Calculated density and shear modulus across crystals that contain manganese

The values of density and shear modulus in the table come from MACE-MPA-0 calculations in MACE on 7 crystals that contain manganese. The column for mean atomic mass follows directly from each formula and involves no calculation of the crystal.

| crystal | density (g/cm³) | shear modulus (GPa) | mean atomic mass (u) |
|---|---|---|---|
| MnW (CsCl type) | 14.9 | 73.4 | 119 |
| VMnSi2 (P2_1) | 5.4 | 77.2 | 41 |
| GdMn (CsCl type) | 8.0 | 25.2 | 106 |
| MnFeNi (Fmm2) | 8.2 | 74.6 | 56 |
| MnFePt (I4mm) | 12.3 | 70.4 | 102 |
| MnCrO4 (Cmmm) | 4.8 | 89.5 | 28 |
| MnFe2PtB4 (Pm) | 9.7 | 83.1 | 51 |

The table places MnCrO4 at the top in shear modulus, with 89.5 GPa, and GdMn at the bottom, with 25.2 GPa. Crystals with a higher shear modulus mostly have a lower mean atomic mass. An exception is MnW, whose shear modulus of 73.4 GPa is higher than that of GdMn (25.2 GPa), while its mean atomic mass, 119 u, is higher than that of GdMn, 106 u. Despite a similar shear modulus, 73.4 GPa for MnW and 74.6 GPa for MnFeNi, the two differ clearly in the mean atomic mass: 119 u against 56 u.